### Effective electron mass and minimum direct gap: results for crystals that contain indium

For 11 crystals that contain indium, effective electron mass and minimum direct gap were calculated with RPBE using SIESTA. The results are listed below. Structural relaxation was done separately, with PBEsol, before these runs. The mean atomic mass needs no calculation. It is fixed by the formula.

```
crystal       structure  electron mass (mₑ)  minimum direct gap (eV)  mean atomic mass (u)
YGa3In2N6          P3m1                0.12                    0.759                  51.0
Ga3In2BN6          P3m1                0.15                    0.836                  44.5
GaInCdO4            R3m                0.17                    0.868                  51.6
GaIn3O6              R3                0.18                    1.659                  51.0
AlGa2InO6            R3                0.26                    2.909                  37.7
ScGaIn2O6            R3                0.29                    2.741                  44.0
Sc2Ga3In3O12         R3                0.29                    2.707                  41.8
AlInO3              R3c                0.29                    2.576                  38.0
Y2Sc2InN5           R3m                0.34                    1.242                  45.3
ScGaInN3           P3m1                0.39                    1.937                  45.3
Sc3InO6              Cm                0.74                    3.757                  34.6
```

Of all entries, Sc3InO6 shows the largest effective electron mass and YGa3In2N6 the smallest: 0.74 mₑ against 0.12 mₑ. The table shows a tendency for minimum direct gap to be larger where effective electron mass is larger.

Y2Sc2InN5 and AlGa2InO6 run against this tendency. Y2Sc2InN5 has the larger effective electron mass, 0.34 mₑ against 0.26 mₑ, yet its minimum direct gap is smaller: 1.242 eV against 2.909 eV. The 8 crystals that contain gallium have a mean effective electron mass of 0.23 mₑ. The others average 0.46 mₑ.